### Data brief on films that contain chlorine: minimum direct gap, ionisation energy and electron affinity

This brief covers 10 films that contain chlorine. The minimum direct gap, ionisation energy and electron affinity in the table come from my r2SCAN calculations in GPAW. Structures had been relaxed with PBE prior to these runs.

| crystal | crystal structure | film | minimum direct gap (eV) | ionisation energy (eV) | electron affinity (eV) |
|---|---|---|---|---|---|
| Ge4Cl(0001) | – | 13 Å, H-capped, Cl at the surface | 0.3 | 6.12 | 5.8 |
| ScH2Cl(11-20) | P6/mmm | 7.1 Å | 1.5 | 5.63 | 4.1 |
| CuCl(10-10) | wurtzite | 16.6 Å | 1.2 | 5.30 | 4.1 |
| CuAgCl2(11-20) | P3m1 | 7.9 Å | 1.6 | 5.57 | 3.9 |
| Cd2AsCl(11-20) | P3m1 | 4.5 Å | 2.4 | 5.70 | 3.6 |
| GaCuPCl(11-20) | R3m | 7.7 Å | 2.2 | 5.62 | 3.6 |
| LiCuCl2(11-20) | P3m1 | 7.8 Å | 2.8 | 5.44 | 2.7 |
| Li2ICl(11-20) | R-3m | 10.0 Å | 4.2 | 6.05 | 1.8 |
| NaCl(110) | rock salt | 4.0 Å | 5.3 | 6.89 | 1.6 |
| Rb5H4Cl(001) | I4/mmm | 12.4 Å | 3.2 | 3.77 | 0.5 |

There is no evident trend connecting the ionisation energy with the minimum direct gap in these data. I note that Ge4Cl(0001) and Li2ICl(11-20) are close in ionisation energy, 6.12 eV versus 6.05 eV, yet far apart in minimum direct gap, 0.3 eV versus 4.2 eV. Of all entries, NaCl(110) shows the highest ionisation energy, 6.89 eV. At the other end is Rb5H4Cl(001), with 3.77 eV.